We calculated the density, mean nearest-neighbour distance and formation energy of 10 crystals that contain cadmium with PBE in VASP and give the results in the table. Mean atomic masses are given for comparison. They follow from the formula and are not an output of the calculations. Some of these crystals exist only on paper. Calculations like these do not show which of them can be made.

| crystal | density (g/cm³) | mean nearest-neighbour distance (Å) | mean atomic mass (u) | formation energy (eV/atom) |
|---|---|---|---|---|
| Mg3CdO4 (Cm) | 3.89 | 2.0156 | 31.17 | −2.2198 |
| MgCd4O5 (R3m) | 5.72 | 2.1551 | 55.39 | −1.2983 |
| MnCdO2 (C2/m) | 6.70 | 2.2437 | 49.84 | −1.1484 |
| MgCdSeS (Cm) | 3.90 | 2.5251 | 61.94 | −0.9680 |
| Mg4CdTe5 (R3m) | 4.04 | 2.8219 | 84.76 | −0.7917 |
| ZnCd2HgSe4 (P3m1) | 5.88 | 2.6157 | 100.83 | −0.5134 |
| Cd4Te2SeS (R3m) | 5.30 | 2.7022 | 101.98 | −0.5101 |
| Cd3Hg2SeS4 (R3m) | 5.78 | 2.5866 | 94.56 | −0.4258 |
| Li4Ga2CdPd (R3m) | 5.14 | 2.6319 | 48.25 | −0.4126 |
| CdPbTe2 (R-3m) | 7.47 | 3.1300 | 143.70 | −0.3410 |

As a tendency, the crystals with the larger mean nearest-neighbour distances are also those with the higher formation energies, with some exceptions. Compare Mg4CdTe5 and Cd3Hg2SeS4: the mean nearest-neighbour distance is 2.8219 Å for Mg4CdTe5 and 2.5866 Å for Cd3Hg2SeS4, while the formation energy is −0.7917 eV/atom and −0.4258 eV/atom. So here the larger mean nearest-neighbour distance goes with the lower formation energy. The largest mean nearest-neighbour distance in the set belongs to CdPbTe2 at 3.1300 Å, the smallest to Mg3CdO4 at 2.0156 Å.